# Calculated volume per atom and formation energy for crystals of space group Cm

The table lists the volume per atom and formation energy of 9 crystals of space group Cm, calculated with PBEsol in VASP 6.6.1. The column for mean atomic mass followed from the composition alone and did not depend on the calculations.

| crystal | mean atomic mass (u) | volume per atom (Å³) | formation energy (eV/atom) |
|---|---|---|---|
| Al2B2SbN3 | 30 | 13.575 | −0.534 |
| AlGa2InAs4 | 73 | 24.070 | −0.288 |
| Si2Sn | 58 | 24.332 | 0.115 |
| AlIn5N6 | 57 | 14.568 | −0.238 |
| AlIn4SbAs4 | 91 | 28.337 | −0.196 |
| Mn5SeS4 | 48 | 21.323 | −0.321 |
| Cs2BrClO6 | 48 | 19.482 | −0.829 |
| W3Mo5N8 | 71 | 9.902 | −0.563 |
| LaSb3O8 | 53 | 13.253 | −1.909 |

The data showed a general tendency for the volume per atom to be larger where the formation energy was higher. One deviation concerned Al2B2SbN3 and Cs2BrClO6. Although Al2B2SbN3 had the higher formation energy, with −0.534 eV/atom against −0.829 eV/atom, its volume per atom (13.575 Å³) was smaller than that of Cs2BrClO6 (19.482 Å³). The 3 crystals that contain antimony had a mean formation energy of −0.880 eV/atom, compared with −0.354 eV/atom for the others.